### Band gaps of crystals of space group Cmcm

VASP 6.6.1 was used to calculate the band gaps of 11 crystals of space group Cmcm with PBE+rVV10L, and the results were entered in the table. Before these calculations, all structures had been relaxed using PBEsol. The mean atomic mass came from the formula alone and needed no calculation.

| crystal | mean atomic mass (u) | band gap (eV) |
|---|---|---|
| TlAg2I3 | 133.47 | 2.09 |
| RbAg2I3 | 113.65 | 2.13 |
| CsCu2I3 | 106.78 | 2.16 |
| CsAuO2 | 90.47 | 1.64 |
| CsCu2Br3 | 83.29 | 1.74 |
| KAuO2 | 67.02 | 1.52 |
| CsCu2Cl3 | 61.06 | 1.94 |
| Cr2WB3 | 53.38 | 0.00 |
| CsCu2F3 | 52.83 | 1.02 |
| ZrSi2 | 49.13 | 0.00 |
| CaSi | 34.08 | 0.00 |

Where a single element was replaced by the one below it in its group, the band gap rose at some steps and fell at others (CsCu2F3 1.02 eV, CsCu2Cl3 1.94 eV, CsCu2Br3 1.74 eV, CsCu2I3 2.16 eV). A higher mean atomic mass mostly went together with a larger band gap. Not every crystal followed this tendency. TlAg2I3, with a mean atomic mass of 133.47 u, had a higher mean atomic mass than CsCu2I3 (106.78 u), yet its band gap of 2.09 eV was smaller than the 2.16 eV of CsCu2I3. CsAuO2 and CsCu2Cl3 likewise did not follow the tendency: with 90.47 u against 61.06 u, CsAuO2 had the higher mean atomic mass, while its band gap was smaller, at 1.64 eV against 1.94 eV for CsCu2Cl3. Although the mean atomic mass of Cr2WB3 (53.38 u) was close to that of CsCu2F3 (52.83 u), the band gap differed markedly between them, 0.00 eV against 1.02 eV.